**Calculated surface energy, electron affinity and minimum direct gap of films with (001) faces**

Here we look at 13 films with (001) faces. For each one, the surface energy, electron affinity and minimum direct gap were calculated with PBE, using VASP 6.6.1.

```
crystal       crystal structure    film  surface energy (J/m²)  electron affinity (eV)  minimum direct gap (eV)
LuScO3(001)                C2/m  11.7 Å                   0.92                   2.135                      3.9
In2MoO6(001)           P4_2/mnm  19.3 Å                   1.07                   3.599                      1.1
ScN(001)              rock salt   4.5 Å                   1.16                   2.853                      0.5
CaWO4(001)               I4_1/a  11.5 Å                   0.41                   3.663                      3.9
AlBiO3(001)                C2/m  13.5 Å                   0.39                   3.395                      1.7
GaInO3(001)                C2/m  11.9 Å                   1.27                   5.989                      0.5
MgTiN2(001)                Pnma   7.1 Å                   1.35                   2.770                      1.7
CdSb(001)                  Pbca  13.1 Å                   0.24                   3.990                      0.5
HfTiO4(001)                P2/c   7.6 Å                   1.31                   4.029                      2.4
YN(001)               rock salt   7.4 Å                   1.01                   2.821                      0.4
GeSnO4(001)              I4_1/a   5.5 Å                   0.56                   6.464                      1.3
SrCuO2(001)                Cmcm   4.0 Å                   0.76                   3.833                      0.5
BaSiN2(001)                Cmce  11.5 Å                   1.25                   1.246                      2.0
```

If you compare the electron affinity with the surface energy, you will not find any clear pattern here. The 4 crystals that contain nitrogen have a mean surface energy of 1.19 J/m², while the rest have a mean of 0.77 J/m².